The following data cover 13 crystals that contain tin. For each, the table gives the effective electron mass, band gap and density, calculated with PBEsol in GPAW 26.7.0.

```
crystal              electron mass (mₑ)  band gap (eV)  density (g/cm³)
ZrHf2SnO8 (P1)                     1.32            3.4             8.27
Ti4PdPt3Sn4 (P-43m)                1.21            0.7             9.71
Zr2GeSnO8 (Cmm2)                   0.66            2.5             5.93
SiGeSn2O8 (C2)                     0.46            2.7             4.11
Si3SnO8 (C2/m)                     0.37            3.3             5.15
Ge2SnS6 (C2)                       0.35            1.4             3.52
MgGe2SnO7 (C2)                     0.29            2.6             4.91
SiSn3Se4S4 (P1)                    0.28            1.5             4.14
ZrSnPb2O6 (Fm-3m)                  0.27            2.4             8.69
CsRbSnI2Br4 (I-4m2)                0.27            0.6             4.51
SiGe3Sn2N8 (C2)                    0.19            1.3             5.82
Cs2Sn2BrCl5 (Cmmm)                 0.11            0.4             3.68
CaCu2SnSe4 (I-42m)                 0.08            0.3             4.94
```

The band gap and the effective electron mass tend to go together here. Where the band gap is larger, the effective electron mass is mostly larger as well. One exception is MgGe2SnO7. Its band gap is larger than that of Ti4PdPt3Sn4 (2.6 eV against 0.7 eV), yet its effective electron mass is smaller (0.29 mₑ against 1.21 mₑ). Of the crystals listed, 3 contain zirconium. Their mean effective electron mass is 0.75 mₑ, while that of the others is 0.36 mₑ.